# Exercise: Poisson's ratio and density across crystals that contain nickel

The table below lists the calculated Poisson's ratio and density of 16 crystals that contain nickel, obtained with MEAM in LAMMPS 22 Jul 2025.

| crystal | structure | Poisson's ratio | density (g/cm³) |
|---|---|---|---|
| MnFe2Ni5 | C222 | 0.316 | 8.4 |
| CrNi3 | P-6m2 | 0.322 | 8.4 |
| MnCoNi2 | Pmmm | 0.325 | 8.5 |
| Fe2Co4Ni | C2/m | 0.342 | 8.5 |
| Mn2CoNi5 | Pmmm | 0.320 | 8.5 |
| MnFe2Co2Ni7 | P-4m2 | 0.303 | 8.5 |
| MnFe2Co2Ni7 | Pmmm | 0.303 | 8.5 |
| Fe2Co7Ni | P3m1 | 0.321 | 8.7 |
| FeCo4Ni3 | P-4m2 | 0.317 | 8.7 |
| FeCo8Ni3 | P-31m | 0.320 | 8.8 |
| CoNi3 | I4/mmm | 0.294 | 8.9 |
| CoNi4 | I4/m | 0.294 | 8.9 |
| NiCu3 | Cu3Au type | 0.325 | 8.9 |
| Ni5Pd | C2/m | 0.314 | 9.5 |
| Ni3Pd | Pmmm | 0.322 | 9.7 |
| Ni3Pd2 | C2/m | 0.345 | 10.2 |

Plotted against each other, density and Poisson's ratio would show no clear trend in this table.